### Computed substitution energy, distance to the site's neighbours and change in volume per atom for a set of point defects in crystals that contain oxygen

All entries in the table below, the substitution energy, distance to the site's neighbours and change in volume per atom of 13 point defects in crystals that contain oxygen, are results of calculations with PET-OMat-S performed in UPET 0.3.1.

| crystal | crystal structure | defect | substitution energy (eV) | mean distance to neighbours (Å) | change in volume (%) |
|---|---|---|---|---|---|
| Cu2GeO4 | I4_1/amd | Si-doped, cell of 28 atoms | -3.1 | 1.6624 | -1.005 |
| LiTi2InO6 | R3 | Al-doped, cell of 40 atoms | -3.1 | 1.9859 | -2.989 |
| MgAlGaO4 | R3m | Hf-doped, cell of 28 atoms | -1.9 | 2.1265 | 11.073 |
| ScBiTeO2 | I4mm | Cd-doped, cell of 25 atoms | 0.1 | 2.4297 | -1.041 |
| TiO2 | I4_1/amd | Nb-doped, cell of 30 atoms | 1.6 | 2.0075 | 1.807 |
| La2SeO2 | P-3m1 | Hf-doped, cell of 30 atoms | 1.7 | 2.0744 | -2.254 |
| Sr2TaAlO6 | C2/m | Mg-doped, cell of 40 atoms | 2.2 | 2.0426 | 1.765 |
| ZrO2 | P4_2/nmc | Sc-doped, cell of 24 atoms | 2.7 | 2.1010 | -0.071 |
| TiZnO3 | R-3 | Ag-doped, cell of 40 atoms | 3.3 | 2.3213 | 2.031 |
| Ba2ZrRuO6 | P4/mmm | Cs-doped, cell of 40 atoms | 3.5 | 3.0228 | 0.267 |
| Y2Si2O7 | C2/m | Ge-doped, cell of 33 atoms | 3.6 | 1.7583 | 1.417 |
| BaY2O4 | spinel | Cs-doped, cell of 56 atoms | 3.8 | 2.6866 | 0.780 |
| Al2O3 | R3m | Ge-doped, cell of 35 atoms | 5.5 | 1.8450 | 0.467 |

Knowing the distance to the site's neighbours of a crystal here tells us little about its substitution energy, since the two do not appear to be related in any clear way. The distance to the site's neighbours spans a range from 1.6624 Å for Si-doped Cu2GeO4 to 3.0228 Å for Cs-doped Ba2ZrRuO6. With a distance to the site's neighbours of 1.9859 Å for Al-doped LiTi2InO6 and 2.0075 Å for Nb-doped TiO2, the two crystals are close in this respect, but their substitution energy values of -3.1 eV and 1.6 eV are clearly apart. All defects considered here are neutral. Their energies are given for atoms exchanged with the pure elements.